Effective hole mass and refractive index across crystals that contain mercury

For 6 crystals that contain mercury, the table gives the effective hole mass and refractive index as PBEsol calculations in the unnamed code yield them.

| crystal | hole mass (mₑ) | long-wavelength refractive index |
|---|---|---|
| Hg3PbS4 (P-43m) | 1.4 | 3.0 |
| AlGaHgSe2 (C2/m) | 0.3 | 2.8 |
| Al3GaHg2Se4 (Cm) | 0.5 | 2.8 |
| Li2HgSiSe4 (I-42m) | 1.3 | 2.6 |
| CdHgC2N4 (R-3m) | 1.0 | 2.3 |
| Ca2MgHg3O6 (C2/m) | 1.2 | 2.1 |

Of all entries, Hg3PbS4 shows the largest effective hole mass (1.4 mₑ), while AlGaHgSe2 shows the smallest (0.3 mₑ). In this set, the refractive index does not follow the effective hole mass in any recognizable way. A mean effective hole mass of 0.7 mₑ characterizes the 3 crystals that contain selenium, while the remaining crystals average 1.2 mₑ.